**Crystals of space group Pmm2: band gaps**

This table gives band gaps for 9 crystals of space group Pmm2. Calculations done in PySCF at the B3LYP level. Structures were relaxed beforehand with a different method, PBE. The mean atomic mass column comes from the formula, not from the calculations.

| crystal | band gap (eV) | mean atomic mass (u) |
|---|---|---|
| AlInSbAs | 1.004 | 85 |
| Al2In2Sb2AsP | 1.198 | 79 |
| YTlSeO | 1.510 | 97 |
| BaPbPI | 0.997 | 126 |
| B4As3N | 1.676 | 35 |
| B4P3N | 2.369 | 19 |
| AlInSbP | 1.191 | 74 |
| BaPbAsI | 1.041 | 137 |
| Ca3SbAs | 1.764 | 63 |

Where the band gap is larger, the mean atomic mass is mostly lower. Compare YTlSeO and AlInSbP. YTlSeO has the larger band gap, 1.510 eV against 1.191 eV. But its mean atomic mass is higher, 97 u against 74 u.

Band gap runs from 0.997 eV for BaPbPI up to 2.369 eV for B4P3N. Of these crystals, 3 contain indium. Their band gaps average 1.131 eV, against 1.560 eV for the others.